Here we turn to 12 crystals of space group P-31c that contain fluorine. Their formation energy and lattice parameter a, as listed in the table, come from calculations with PBE+U performed in VASP. Unlike the other columns, the mean atomic mass requires no calculation, since it is fixed by the formula.

```
crystal   formation energy (eV/atom)  a (Å)  mean atomic mass (u)
FeAgHgF6                      -1.998   5.65                 53.14
LiFePdF6                      -2.374   5.18                 31.47
MgNiCuF6                      -2.613   5.12                 28.95
CaFeHgF6                      -2.767   5.86                 45.61
CaNiCuF6                      -2.778   5.27                 30.70
SrNiCuF6                      -2.782   5.35                 35.98
SrTlNiF6                      -2.809   5.83                 51.63
NaCrCdF6                      -2.878   5.52                 33.49
NaMnGaF6                      -2.983   5.40                 29.07
LiVCdF6                       -2.997   5.24                 31.59
NaMgFeF6                      -3.125   5.30                 24.13
SrMgCoF6                      -3.487   5.36                 31.65
```

The lattice parameter a ranges from 5.12 Å for MgNiCuF6 to 5.86 Å for CaFeHgF6. The table shows a general tendency for the mean atomic mass to rise with the lattice parameter a, even if individual crystals depart from it. A comparison of NaMnGaF6 with LiVCdF6 runs the other way. With 5.40 Å against 5.24 Å, the lattice parameter a of NaMnGaF6 is larger, while its mean atomic mass, 29.07 u against 31.59 u, is lower. In the case of NaMgFeF6 and LiFePdF6, the trend fails as well. With 5.30 Å, the lattice parameter a of NaMgFeF6 is larger than that of LiFePdF6 (5.18 Å), whereas the mean atomic mass of NaMgFeF6, at 24.13 u, is lower than the 31.47 u of LiFePdF6. In the series MgNiCuF6 5.12 Å, CaNiCuF6 5.27 Å, SrNiCuF6 5.35 Å, one element is replaced at each step by the next member down its group, and the lattice parameter a rises each time. Averaged over the 3 crystals that contain copper, the lattice parameter a is 5.25 Å, whereas the others average 5.48 Å.